## Computed mean nearest-neighbour distance, density and band gap across crystals that contain bromine

This section collects mean nearest-neighbour distance, density and band gap for 9 crystals that contain bromine. The values are results of r2SCAN calculations carried out with VASP. The mean atomic mass requires no calculation of the crystal. It is obtained from the formula alone.

```
crystal            mean nearest-neighbour distance (Å)  density (g/cm³)  mean atomic mass (u)  band gap (eV)
KInBr2 (P-3m1)                                  3.3085              3.6                    78           3.10
KLiBr2 (P4/mmm)                                 3.1015              2.9                    51           4.75
TiBr2 (fluorite)                                2.8970              4.6                    69           1.73
AuBr (rock salt)                                2.8736              9.7                   138           0.00
In4BrCl3 (Cm)                                   2.8639              4.4                    81           1.37
K2CuPbBr6 (Fm-3m)                               2.8615              4.2                    83           0.00
CsNaGe2Br6 (Pm)                                 2.6605              3.6                    78           3.35
Zn2AsBr (R-3m)                                  2.6471              5.8                    71           0.00
Li6PBrO5 (F-43m)                                1.8539              2.7                    18           6.27
```

When the crystals are compared pairwise, the one with the higher density mostly has the smaller band gap. Against this trend, TiBr2 has a higher density than K2CuPbBr6 (4.6 g/cm³ versus 4.2 g/cm³), and still the band gap of TiBr2 is larger: 1.73 eV against 0.00 eV.

It should be kept in mind that these calculations do not establish whether each crystal can actually be made. Some are known only as computed structures.